# Table of lattice parameter c and density of states near the Fermi level for crystals of space group P-62m that contain platinum

For 6 crystals of space group P-62m that contain platinum, I calculated the lattice parameter c and density of states near the Fermi level with PBEsol in the unnamed plane-wave code, and the results are in the table below. Keep in mind that the mean atomic mass comes from the formula, not from the calculations.

```
crystal       c (Å)  DOS within 0.2 eV of the Fermi level (states/eV per atom)  mean atomic mass (u)
Pt2Ge        3.4714                                                      0.213                154.26
Zr3Al3Cu2Pt  4.0133                                                      0.505                 75.20
Pt5Mo        4.5413                                                      1.184                178.56
PtRu2        4.3334                                                      1.183                132.41
Sc3Al3Ga2Pt  4.0805                                                      0.264                 61.15
Pt2Si        3.5477                                                      0.203                139.41
```

Where the lattice parameter c is larger, the density of states near the Fermi level tends to be higher too. Against this, Sc3Al3Ga2Pt has a larger lattice parameter c than Zr3Al3Cu2Pt (4.0805 Å against 4.0133 Å), while its density of states near the Fermi level is lower: 0.264 states/eV per atom against 0.505 states/eV per atom. Of all the crystals here, Pt5Mo has the largest lattice parameter c (4.5413 Å) and Pt2Ge the smallest (3.4714 Å).